### Crystals of four elements: densities of states near the Fermi level

Below you'll find 10 crystals of four elements with their densities of states near the Fermi level. These are calculated values. The method was PBE, run in Elk. The geometries come from an earlier relaxation with PBEsol. That is not the method behind the values here. The mean atomic mass is not a result of the calculations. It follows from the formula.

<table>
<tr><th>crystal</th><th>mean atomic mass (u)</th><th>DOS within 0.2 eV of the Fermi level (states/eV per atom)</th></tr>
<tr><td>AlPt2Ir2As (P4mm)</td><td>146.08</td><td>0.6</td></tr>
<tr><td>InNi2AuBi (P3m1)</td><td>127.63</td><td>0.4</td></tr>
<tr><td>Ir3Mo3SiGe2 (P-6)</td><td>115.32</td><td>0.9</td></tr>
<tr><td>Zn4CdAu2Pd (R-3m)</td><td>109.29</td><td>0.3</td></tr>
<tr><td>InSbAsP (Pmm2)</td><td>85.62</td><td>0.3</td></tr>
<tr><td>NbWAsP3 (Cm)</td><td>74.10</td><td>0.4</td></tr>
<tr><td>InCd2PO2 (I4/mmm)</td><td>67.10</td><td>0.1</td></tr>
<tr><td>V3ZnCu3Pd (P4mm)</td><td>64.41</td><td>0.7</td></tr>
<tr><td>LiYAgP2 (Pmmm)</td><td>53.13</td><td>0.4</td></tr>
<tr><td>CaMnFeP2 (I-4m2)</td><td>42.56</td><td>0.8</td></tr>
</table>

Knowing the density of states near the Fermi level of a crystal here tells you little about its mean atomic mass. Ir3Mo3SiGe2 has the highest density of states near the Fermi level in the table, at 0.9 states/eV per atom. InCd2PO2 has the lowest, at 0.1 states/eV per atom.